The band gap, ionisation energy and electron affinity of films with (11-20) faces

This table gives the band gap, ionisation energy and electron affinity of 9 films with (11-20) faces. The figures were calculated, using PBE within CP2K 2026.2. The geometries used here come from an earlier relaxation with r2SCAN.

```
crystal	crystal structure	film	band gap (eV)	ionisation energy (eV)	electron affinity (eV)
Ge2SnTe2Se(11-20)	P3m1	8.4 Å	0.8	4.9	4.1
Hg5Te2S3(11-20)	R3m	8.8 Å	1.0	5.2	4.1
KSrCO3F(11-20)	P-6m2	7.8 Å	3.5	5.3	1.8
GaIn4P5(11-20)	R3m	4.1 Å	1.9	5.5	3.6
LuYO3(11-20)	P3m1	5.5 Å	2.2	3.8	1.6
GaInSb2(11-20)	R3m	6.8 Å	0.2	4.6	4.5
AlGa2Sb3(11-20)	P3m1	8.8 Å	0.7	4.7	4.0
Ga4SbAsP2(11-20)	R3m	8.1 Å	1.0	4.9	3.9
Y2ScAlO6(11-20)	P-6m2	3.5 Å	3.6	5.8	2.3
```

For the band gap, the extremes are Y2ScAlO6(11-20) (3.6 eV) and GaInSb2(11-20) (0.2 eV), the former being the largest and the latter the smallest. The band gap and the electron affinity tend to move in opposite directions: a larger band gap mostly goes with a smaller electron affinity.

One case running against this is Y2ScAlO6(11-20), whose band gap (3.6 eV) exceeds that of LuYO3(11-20) (2.2 eV) while its electron affinity (2.3 eV) is larger than that of LuYO3(11-20) (1.6 eV). The 3 crystals that contain oxygen have a mean band gap of 3.1 eV, the others a mean of 0.9 eV.